The Grüneisen parameter, heat capacity at 300 K and minimum optical phonon frequency in this table were calculated for 6 crystals of space group Cmcm that contain oxygen with r2SCAN. The calculations were run in VASP 6.6.1.

```json
[
  {"crystal": "VGaO4", "Grüneisen parameter at 300 K": 0.8, "isobaric heat capacity at 300 K (J/(K·mol of atoms))": 17.90, "min. optical phonon at Γ (cm⁻¹)": 156},
  {"crystal": "MgSO4", "Grüneisen parameter at 300 K": 1.1, "isobaric heat capacity at 300 K (J/(K·mol of atoms))": 15.90, "min. optical phonon at Γ (cm⁻¹)": 157},
  {"crystal": "VInO4", "Grüneisen parameter at 300 K": 0.5, "isobaric heat capacity at 300 K (J/(K·mol of atoms))": 18.34, "min. optical phonon at Γ (cm⁻¹)": 108},
  {"crystal": "CdSO4", "Grüneisen parameter at 300 K": 0.5, "isobaric heat capacity at 300 K (J/(K·mol of atoms))": 16.79, "min. optical phonon at Γ (cm⁻¹)": 42},
  {"crystal": "ScVO4", "Grüneisen parameter at 300 K": 0.6, "isobaric heat capacity at 300 K (J/(K·mol of atoms))": 18.13, "min. optical phonon at Γ (cm⁻¹)": 142},
  {"crystal": "VAlO4", "Grüneisen parameter at 300 K": 0.7, "isobaric heat capacity at 300 K (J/(K·mol of atoms))": 16.89, "min. optical phonon at Γ (cm⁻¹)": 187}
]
```

Among these crystals, VAlO4 has the highest minimum optical phonon frequency, at 187 cm⁻¹, and CdSO4 the lowest, at 42 cm⁻¹. Where the minimum optical phonon frequency is higher, the Grüneisen parameter is mostly larger as well. For VAlO4 (minimum optical phonon frequency 187 cm⁻¹, Grüneisen parameter 0.7) and VGaO4 (minimum optical phonon frequency 156 cm⁻¹, Grüneisen parameter 0.8), the tendency fails: the higher minimum optical phonon frequency belongs to VAlO4, yet its Grüneisen parameter is smaller.